The substitution energy and maximum gap near the Fermi level of bromine-doped crystals

Here we report calculated substitution energy and maximum gap near the Fermi level for 12 bromine-doped crystals. All values come from PBE calculations run in the unnamed code.

```
crystal          crystal structure                                                                defect  substitution energy (eV)  max. gap near the Fermi level (eV)
GaCuSeS                         Cc  Br-doped, +0.75% biaxial strain in the (001) plane, cell of 32 atoms                       1.4                               0.224
Bi2Sb2As2Te7Se2                  –                                     Br-doped, sheet, cell of 30 atoms                      -0.2                               0.306
HfSeS                          R3m                                            Br-doped, cell of 24 atoms                      -0.1                               0.415
Pb4TeSeS2                      R3m                                            Br-doped, cell of 32 atoms                       0.1                               0.436
Zn2Cd2SeS3                    P3m1                                            Br-doped, cell of 32 atoms                       1.0                               0.562
Zn3CdTe2SeS                     Cm                                            Br-doped, cell of 32 atoms                       0.8                               0.702
Mg4TeSe3                       R3m    Br-doped, −3% biaxial strain in the (0001) plane, cell of 32 atoms                       1.7                               1.090
Ga2S3                           Cc                                            Br-doped, cell of 30 atoms                       0.9                               1.208
Zr2TeSO2                      P2_1                                            Br-doped, cell of 24 atoms                       1.2                               1.547
CaTe                     rock salt                                            Br-doped, cell of 32 atoms                       0.3                               1.655
Lu2TaNbO8                       P2                                            Br-doped, cell of 24 atoms                       5.8                               3.286
BaIF                        P4/nmm                                            Br-doped, cell of 24 atoms                      -0.5                               4.100
```

Comparing the substitution energy with the maximum gap near the Fermi level, no clear trend emerges across these crystals.